## Table of Young's modulus and elastic constant C33 for a set of crystals of two elements

For 8 crystals of two elements, the Young's modulus and elastic constant C33 have been calculated with PET-OMAD-S, using UPET. The results are collected in the table below. The column for mean atomic mass requires no calculation, since it is determined by the formula.

| crystal | structure | Young's modulus (GPa) | C33 (GPa) | mean atomic mass (u) |
|---|---|---|---|---|
| TaMo3 | P4/mmm | 225 | 389.4 | 117.2 |
| LuMg | CsCl type | 61 | 109.3 | 99.6 |
| NiSb | NiAs type | 138 | 173.8 | 90.2 |
| Ge9Sn | R3m | 85 | 119.2 | 77.2 |
| HfO2 | P4_2/nmc | 193 | 293.1 | 70.2 |
| CdO | P4_2/mnm | 44 | 168.2 | 64.2 |
| Al3Cu | P-3m1 | 77 | 140.1 | 36.1 |
| Si3N4 | P6_3/m | 280 | 496.5 | 20.0 |

The elastic constant C33 ranges from 109.3 GPa for LuMg to 496.5 GPa for Si3N4. The table shows a tendency for Young's modulus and elastic constant C33 to increase together, though not without exceptions. This does not hold for Ge9Sn and CdO. The Young's modulus is 85 GPa for Ge9Sn and 44 GPa for CdO, while the elastic constant C33 is 119.2 GPa and 168.2 GPa, so the elastic constant C33 of Ge9Sn is lower.